The table listed the band gap, mean nearest-neighbour distance and formation energy of 14 crystals that contain zinc, calculated with rev-vdW-DF2 in CP2K.

```
crystal,band gap (eV),mean nearest-neighbour distance (Å),formation energy (eV/atom)
ZnCdSn2As4 (I-4),0.0,2.572,-0.11
ZnSnAs2 (I-42d),0.0,2.540,-0.14
ZnPb2Te3 (I-4m2),0.3,2.940,-0.20
Cu2ZnSnSe4 (I-4),0.0,2.468,-0.35
ZnCu2SnTeSe2S (P1),0.0,2.412,-0.36
ZnGaInTe4 (I-4),0.9,2.711,-0.45
ZnCd3Te4 (P3m1),0.4,2.793,-0.49
Cu2ZnSnS4 (I-4),0.0,2.341,-0.54
ZnCd3Se4 (P3m1),0.4,2.606,-0.60
ZnCdSe2 (P3m1),0.5,2.536,-0.60
Sr2ZnN2 (I4/mmm),0.7,2.129,-0.74
Sr2ZnAs2 (I4/mmm),0.2,2.637,-0.87
Mg2Zn3SeS4 (R3m),1.4,2.396,-1.09
Mg3ZnS4 (R-3m),1.6,2.600,-1.32
```

No clear relation between the formation energy and the mean nearest-neighbour distance appeared in this table. Of the crystals listed, ZnPb2Te3 had the largest mean nearest-neighbour distance, 2.940 Å, and Sr2ZnN2 had the smallest mean nearest-neighbour distance, 2.129 Å.